# Density, net spin moment per atom and Fermi velocity in crystals that contain palladium

Listed below are 14 crystals that contain palladium with their density, net spin moment per atom and Fermi velocity, as computed with PBEsol in GPAW.

```
crystal   structure  density (g/cm³)  net moment per atom (μB)  mean Fermi velocity (×10⁵ m/s)
FePdB2         Amm2            8.445                       0.3                            3.60
Fe3Pd          Cmmm            9.113                       2.1                            2.46
MnFeNiPd       P4mm            9.124                       1.8                            3.48
MnCoNiPd       P4mm            9.401                       1.6                            2.52
Co3Pd          Cmmm           10.060                       1.4                            2.85
Ni2Pd          Immm           10.380                       0.6                            2.50
FeCoPd2        Pmmm           10.439                       1.4                            2.77
FeNiPdRh       Pmmm           10.545                       1.2                            3.39
NiPd          P-3m1           10.727                       0.5                            2.07
NiPd         P4/nmm           10.873                       0.5                            2.70
FePd2Rh     Heusler           10.986                       0.9                            2.54
MnCoPdPt       P4mm           12.690                       1.6                            3.09
Fe2PdPt        Cmmm           12.822                       1.6                            4.41
FePdPt2      P4/mmm           16.054                       1.1                            2.86
```

Among the crystals listed, the net spin moment per atom gives no clear indication of the Fermi velocity. Of the crystals listed, Fe2PdPt has the highest Fermi velocity (4.41 ×10⁵ m/s) and NiPd (P-3m1) the lowest (2.07 ×10⁵ m/s).